# Table of work function, mean nearest-neighbour distance, density of states near the Fermi level and surface energy for films with (10-10) faces

Here you find 7 films with (10-10) faces. For each of them, the work function, mean nearest-neighbour distance, density of states near the Fermi level and surface energy were calculated with PBE in VASP 6.6.1, and the table shows the results.

```
crystal	crystal structure	film	work function (eV)	mean nearest-neighbour distance (Å)	DOS within 0.2 eV of the Fermi level (states/eV per atom)	surface energy (J/m²)
NiPtTe2(10-10)	P-3m1	10.8 Å	4.661	2.68	0.625	0.39
Pd(10-10)	hcp	19.2 Å	5.183	2.74	2.319	1.34
TaN(10-10)	NiAs type	7.6 Å	4.316	2.18	0.492	2.16
CoIr(10-10)	NiAs type	9.2 Å	5.052	2.56	1.500	2.27
NiRu(10-10)	R-3m	4.5 Å	4.727	2.47	2.049	2.49
Mo2N(10-10)	P6_3/mmc	7.5 Å	4.731	2.12	0.683	2.59
Ta2NbC3(10-10)	P-3m1	5.5 Å	4.283	2.05	0.378	3.21
```

Of all crystals in the table, Pd(10-10) has the largest work function (5.183 eV), and Ta2NbC3(10-10) has the smallest work function (4.283 eV). The density of states near the Fermi level and the work function tend to move together in this table, although not every pair of crystals follows the pattern. NiRu(10-10) and CoIr(10-10) go against this tendency. The density of states near the Fermi level is 2.049 states/eV per atom for NiRu(10-10) and 1.500 states/eV per atom for CoIr(10-10), so it is higher for NiRu(10-10), but the work function of NiRu(10-10) is smaller: 4.727 eV compared with 5.052 eV.